Calculated lattice parameter a, minimum direct gap and formation energy for crystals of space group P-6m2 that contain tellurium

This table holds lattice parameter a, minimum direct gap and formation energy of 6 crystals of space group P-6m2 that contain tellurium, each computed with r2SCAN+rVV10 using the unnamed code.

| crystal | a (Å) | minimum direct gap (eV) | formation energy (eV/atom) |
|---|---|---|---|
| W3MoTe8 | 3.5398 | 0.9 | -0.1390 |
| WMoTe4 | 3.5403 | 1.0 | -0.1948 |
| WMo3Te8 | 3.5413 | 1.0 | -0.2504 |
| MoTe2 | 3.5403 | 1.1 | -0.2943 |
| La2BeSb2Te | 4.7467 | 1.1 | -0.7804 |
| ZnSnTe2 | 4.2720 | 1.2 | -0.1745 |

Where the lattice parameter a is larger, the minimum direct gap is larger in most cases. The comparison between WMo3Te8 and MoTe2 breaks the pattern. The lattice parameter a is 3.5413 Å for WMo3Te8 and 3.5403 Å for MoTe2, but the minimum direct gap of WMo3Te8, 1.0 eV, is smaller than the 1.1 eV found for MoTe2. Crystals that contain tungsten, 3 in all, show a mean lattice parameter a of 3.5405 Å. For the others the mean is 4.1863 Å. The lattice parameter a spans 3.5398 Å (W3MoTe8) to 4.7467 Å (La2BeSb2Te).